Calculated values (PBEsol, the unnamed code) of the gap between filled and empty levels and maximum atomic spin moment are listed for 8 point defects in crystals that contain oxygen.

\begin{tabular}{lrrrr}
\hline
crystal & crystal structure & defect & gap between filled and empty levels (eV) & max. spin moment of an atom (μB) \\
\hline
LiTaO3 & R3c & Ti-doped, cell of 40 atoms & 0.00 & 0.12 \\
GeO2 & P3\_121 & 11.1\% Ni & 0.22 & 1.97 \\
CaMoO4 & I4\_1/a & Sc-doped, cell of 48 atoms & 0.00 & 0.18 \\
InGaZnO4 & R3m & Hg-doped, cell of 28 atoms & 0.00 & 0.19 \\
NbBiO4 & Pnna & Ge-doped, cell of 48 atoms & 0.60 & 0.12 \\
Lu2NbVO8 & I-4 & Ti-doped, cell of 24 atoms & 0.00 & 0.24 \\
HfTiO4 & F-43m & Ag-doped, cell of 24 atoms & 0.22 & 0.79 \\
SiO2 & rutile & 6.25\% N, +1\% biaxial strain in the (001) plane & 0.55 & 0.53 \\
\hline
\end{tabular}

No clear link between maximum atomic spin moment and gap between filled and empty levels is visible here.